**Crystals that contain iron: density of states near the Fermi level and maximum atomic spin moment**

The 13 crystals that contain iron in the table are listed with their density of states near the Fermi level and maximum atomic spin moment. These were obtained from calculations with PBEsol in SIESTA. The mean atomic mass requires no calculation beyond the formula.

| crystal | structure | DOS within 0.2 eV of the Fermi level (states/eV per atom) | mean atomic mass (u) | max. spin moment of an atom (μB) |
|---|---|---|---|---|
| FeCoB2 | P2_1/m | 0.48 | 34 | 0.84 |
| FePdB2 | I-4m2 | 0.61 | 46 | 0.87 |
| KFe2As2 | I4/mmm | 0.83 | 60 | 0.98 |
| Fe3NiB2 | Fmm2 | 0.67 | 41 | 2.08 |
| SrFePdGe2 | I-4m2 | 0.77 | 79 | 2.22 |
| Zr2FeBiTe2 | P-4m2 | 0.83 | 117 | 2.52 |
| Fe4CoNiPt2 | Amm2 | 0.96 | 91 | 2.70 |
| Fe5Ni3Pt2 | P4/mmm | 0.70 | 85 | 2.76 |
| Ba2MnFeO6 | P4/mmm | 0.32 | 48 | 2.88 |
| Fe2BiSbO6 | R3 | 0.43 | 54 | 3.59 |
| FeCO3 | R-3c | 0.98 | 23 | 3.62 |
| Fe2RuBiO6 | R3 | 0.51 | 52 | 3.64 |
| BaFeSn2O6 | P4/mmm | 0.38 | 53 | 3.71 |

For these crystals, the density of states near the Fermi level gives no clear indication of the maximum atomic spin moment.